Listed here are maximum zone-centre phonon frequency without LO shift, mean nearest-neighbour distance and formation energy for 10 crystals that contain strontium. They were obtained from calculations with UPET 0.3.1 at the PET-MAD-S 1.6 level.

| crystal | max. phonon at Γ, no LO shift (cm⁻¹) | mean nearest-neighbour distance (Å) | formation energy (eV/atom) |
|---|---|---|---|
| SrCu4TeC (R3m) | 551.53 | 2.3630 | 0.1104 |
| SrGeS3 (R3m) | 303.62 | 2.6952 | −0.7056 |
| Sr2CaCl6 (I4/mmm) | 289.72 | 2.7924 | −2.6042 |
| KSrN (P4_2/mmc) | 503.46 | 2.6132 | 0.2331 |
| Sr4Cl5F3 (P-43m) | 247.73 | 2.8487 | −3.2287 |
| Na2SrSnS4 (I-42m) | 338.95 | 2.5672 | −1.3720 |
| Ba2SrS3 (Immm) | 213.48 | 3.1061 | −2.4760 |
| SrZn2 (cubic Laves) | 135.03 | 3.0451 | −0.1804 |
| Sr2Ag2BiAs (P-6m2) | 165.60 | 2.9539 | −0.7912 |
| SrMgF4 (R-3m) | 423.19 | 2.1825 | −3.9015 |

SrCu4TeC has the highest maximum zone-centre phonon frequency without LO shift in this set (551.53 cm⁻¹). The lowest value is that of SrZn2 (135.03 cm⁻¹). A higher maximum zone-centre phonon frequency without LO shift mostly goes with a smaller mean nearest-neighbour distance in this set. A counterexample is SrCu4TeC against SrMgF4: its maximum zone-centre phonon frequency without LO shift is higher (551.53 cm⁻¹ against 423.19 cm⁻¹), but its mean nearest-neighbour distance of 2.3630 Å is larger than the 2.1825 Å of SrMgF4.